**Computed minimum optical phonon frequency and bulk modulus for a set of crystals of three elements**

The table below collects the minimum optical phonon frequency and bulk modulus for 16 crystals of three elements. Every value comes from a PET-OMat-S calculation carried out in UPET.

| crystal | min. optical phonon at Γ (cm⁻¹) | bulk modulus (GPa) |
|---|---|---|
| W3MoO12 (P4/mmm) | −308.51 | 212.76 |
| ZrTiGe2 (Pmma) | 24.21 | 110.90 |
| NiCuRu (P3m1) | 108.40 | 198.03 |
| MgTiO3 (R3c) | 225.74 | 151.78 |
| HfSiGe (C2/c) | 102.43 | 124.39 |
| CoIr2Ru3 (C2/m) | 105.12 | 274.81 |
| HfTa2C3 (C2/m) | 97.71 | 285.58 |
| FeCo2Pd4 (R-3m) | 47.16 | 162.38 |
| TiMoGe (P-62m) | 110.44 | 168.88 |
| Mg3NiC4 (Immm) | 151.28 | 120.35 |
| GaIn5N6 (Pm) | 73.43 | 124.01 |
| Fe3CoB2 (Fmm2) | 136.11 | 237.16 |
| Hf2Si3Ge (C2) | 108.61 | 126.90 |
| Al2TeS (P4/mmm) | −175.07 | 58.08 |
| CoNiPt2 (Cmmm) | 43.00 | 181.53 |
| VFeBi (half-Heusler) | 180.67 | 144.12 |

There is no evident connection between the minimum optical phonon frequency and the bulk modulus of the crystals listed here. Of all entries, MgTiO3 has the highest minimum optical phonon frequency, at 225.74 cm⁻¹, while W3MoO12 has the lowest minimum optical phonon frequency, at −308.51 cm⁻¹.

Wherever a phonon table contains a negative frequency, that value denotes an imaginary mode, and the structure in question is therefore not stable as given.